# Computed distance to the site's neighbours, change in volume per atom and substitution energy of point defects in crystals that contain selenium

We report distance to the site's neighbours, change in volume per atom and substitution energy of 11 point defects in crystals that contain selenium, all computed with PBE+D3(BJ) using GPAW 26.7.0.

<table>
<tr><th>crystal</th><th>crystal structure</th><th>defect</th><th>mean distance to neighbours (Å)</th><th>change in volume (%)</th><th>substitution energy (eV)</th></tr>
<tr><td>GaInSeS</td><td>P3m1</td><td>Cl-doped, cell of 32 atoms</td><td>2.72</td><td>0.5</td><td>0.61</td></tr>
<tr><td>Se</td><td>P3_121</td><td>P-doped, cell of 27 atoms</td><td>2.33</td><td>-2.6</td><td>0.48</td></tr>
<tr><td>Bi2Sb2Se3S3</td><td>R3m</td><td>Cl-doped, cell of 30 atoms</td><td>3.09</td><td>1.0</td><td>-0.23</td></tr>
<tr><td>TaNbSe2S2</td><td>P-6m2</td><td>Sb-doped, cell of 24 atoms</td><td>2.64</td><td>3.3</td><td>3.85</td></tr>
<tr><td>Mo4Se5S3</td><td>P3m1</td><td>Sb-doped, cell of 36 atoms</td><td>2.73</td><td>0.7</td><td>2.21</td></tr>
<tr><td>Ga3InSe2S2</td><td>P3m1</td><td>Ge-doped, cell of 32 atoms</td><td>2.46</td><td>-0.5</td><td>1.35</td></tr>
<tr><td>Al4TeSeS2</td><td>P3m1</td><td>Si-doped, cell of 32 atoms</td><td>2.34</td><td>-0.7</td><td>1.89</td></tr>
<tr><td>Ga2In2TeSe3</td><td>P3m1</td><td>Si-doped, cell of 32 atoms</td><td>2.46</td><td>0.1</td><td>1.48</td></tr>
<tr><td>Ga2SeS</td><td>P-6m2</td><td>Hg-doped, cell of 32 atoms</td><td>2.63</td><td>0.2</td><td>1.75</td></tr>
<tr><td>WMoSe4</td><td>P-6m2</td><td>Al-doped, cell of 24 atoms</td><td>2.53</td><td>1.2</td><td>2.91</td></tr>
<tr><td>TiSe2</td><td>CdI2 type</td><td>Bi-doped, cell of 27 atoms</td><td>2.79</td><td>5.1</td><td>3.63</td></tr>
</table>

A larger distance to the site's neighbours tends to go with a larger change in volume per atom. The trend does not hold for Cl-doped GaInSeS and Al-doped WMoSe4: with a larger distance to the site's neighbours (2.72 Å against 2.53 Å), Cl-doped GaInSeS has a smaller change in volume per atom (0.5 % against 1.2 %). A further exception is Cl-doped Bi2Sb2Se3S3: its distance to the site's neighbours is larger than that of Sb-doped TaNbSe2S2 (3.09 Å vs. 2.64 Å), yet its change in volume per atom is smaller (1.0 % vs. 3.3 %).

Defect energies are for neutral defects, with atoms exchanged with the pure elements.